## Formation energy, density and volume per atom of crystals of space group P-3m1

The table lists the formation energy, density and volume per atom of 9 crystals of space group P-3m1, calculated with MACE-MPA-0+D3(BJ) in MACE.

\begin{tabular}{lrrr}
\hline
crystal & formation energy (eV/atom) & density (g/cm³) & volume per atom (Å³) \\
\hline
TiSi3O8 & -2.9405 & 1.9 & 18.7 \\
ZrTi2S6 & -1.4462 & 3.5 & 20.1 \\
BaMg2As2 & -0.9530 & 4.2 & 26.4 \\
SiSn4Se10 & -0.3740 & 5.8 & 24.8 \\
Hf2SeS3 & -1.6200 & 6.6 & 22.2 \\
La2O3 & -3.6847 & 6.7 & 16.1 \\
Ba3SrTa2O9 & -3.2102 & 7.1 & 15.7 \\
Ba3HfSn2O9 & -2.8603 & 7.5 & 14.4 \\
Gd2O3 & -3.6898 & 8.5 & 14.1 \\
\hline
\end{tabular}

Crystals with a higher formation energy mostly have a larger volume per atom as well. Ba3HfSn2O9 and La2O3 go against this tendency. The formation energy of Ba3HfSn2O9 is higher (-2.8603 eV/atom against -3.6847 eV/atom), yet its volume per atom is smaller: 14.4 Å³ against 16.1 Å³. Averaged over the 5 crystals that contain oxygen, the formation energy is -3.2771 eV/atom. For the rest it is -1.0983 eV/atom. Of all entries, SiSn4Se10 has the highest formation energy (-0.3740 eV/atom) and Gd2O3 the lowest (-3.6898 eV/atom).